**The volume per atom and density of crystals of space group P6/mmm**

Here we compare 8 crystals of space group P6/mmm by their volume per atom and density. The values are not measured but calculated, with PBE+D4 in VASP 6.6.1. The mean atomic mass needs no calculation of this kind, since it follows from the formula alone.

```
crystal  volume per atom (Å³)  mean atomic mass (u)  density (g/cm³)
TaN                      11.5                    97             14.1
HfB2                      9.7                    67             11.4
Y2Mo                     22.7                    91              6.7
Ge                       18.5                    73              6.5
ZrB2                     10.0                    38              6.2
Ti                       16.8                    48              4.7
TiB2                      8.3                    23              4.6
MgB2                      9.3                    15              2.7
```

No crystal in the table exceeds Y2Mo in volume per atom, which reaches 22.7 Å³ there, and none falls below TiB2, at 8.3 Å³. There is a tendency for volume per atom and mean atomic mass to go together: a larger volume per atom generally comes with a higher mean atomic mass. Compare Ge with TaN. The volume per atom of Ge is 18.5 Å³, that of TaN 11.5 Å³, and yet the mean atomic mass of Ge (73 u) is lower than that of TaN (97 u). In the series TiB2 8.3 Å³, ZrB2 10.0 Å³, HfB2 9.7 Å³, only one element changes, moving down its group, but the volume per atom neither rises nor falls all the way. If we separate the 4 crystals that contain boron from the rest, we find a mean volume per atom of 9.3 Å³ for them and of 17.4 Å³ for the others.